Calculations with PBEsol in VASP give the substitution energy, change in volume per atom, density of states near the Fermi level and distance to the site's neighbours of 11 carbon-doped crystals. The table collects the results.

| crystal | crystal structure | defect | substitution energy (eV) | change in volume (%) | DOS within 0.4 eV of the Fermi level (states/eV per atom) | mean distance to neighbours (Å) |
|---|---|---|---|---|---|---|
| ZrHfN2 | P4/mmm | C-doped, cell of 32 atoms | 1.64 | 0.50 | 0.298 | 2.253 |
| Ti3Nb2N5 | C2/m | C-doped, cell of 30 atoms | 1.55 | 0.38 | 0.412 | 2.122 |
| TaN | P-62m | C-doped, cell of 36 atoms | 1.60 | 0.27 | 0.090 | 2.132 |
| HfMoN2 | P-6m2 | C-doped, cell of 36 atoms | 1.13 | 0.23 | 0.260 | 2.227 |
| MoB2 | P6/mmm | C-doped, cell of 24 atoms | 2.03 | 0.18 | 0.460 | 1.636 |
| Ga6PN5 | P3m1 | C-doped, cell of 36 atoms | 1.84 | -0.10 | 0.037 | 1.949 |
| In2PN | R3m | C-doped, cell of 28 atoms | 1.87 | -0.18 | 0.140 | 2.223 |
| KCu4S3 | P4/mmm | C-doped, cell of 32 atoms | 4.15 | -0.81 | 0.438 | 1.895 |
| PdTeSe | P3m1 | C-doped, cell of 27 atoms | 4.62 | -1.18 | 0.442 | 2.049 |
| SiP2 | Pa-3 | C-doped, cell of 24 atoms | 1.96 | -3.21 | 0.176 | 2.001 |
| In3AsPN | P3m1 | C-doped, cell of 24 atoms | 2.43 | -4.03 | 0.140 | 2.174 |

An inverse trend is visible. Crystals with a higher substitution energy mostly show a smaller change in volume per atom. Not every pair follows this. C-doped ZrHfN2 has a substitution energy of 1.64 eV, and C-doped HfMoN2 one of 1.13 eV. The change in volume per atom of C-doped ZrHfN2 is larger, however, at 0.50 % compared with 0.23 %. The mean change in volume per atom is -1.88 % among the 4 crystals that contain phosphorus. It is -0.06 % among all other entries.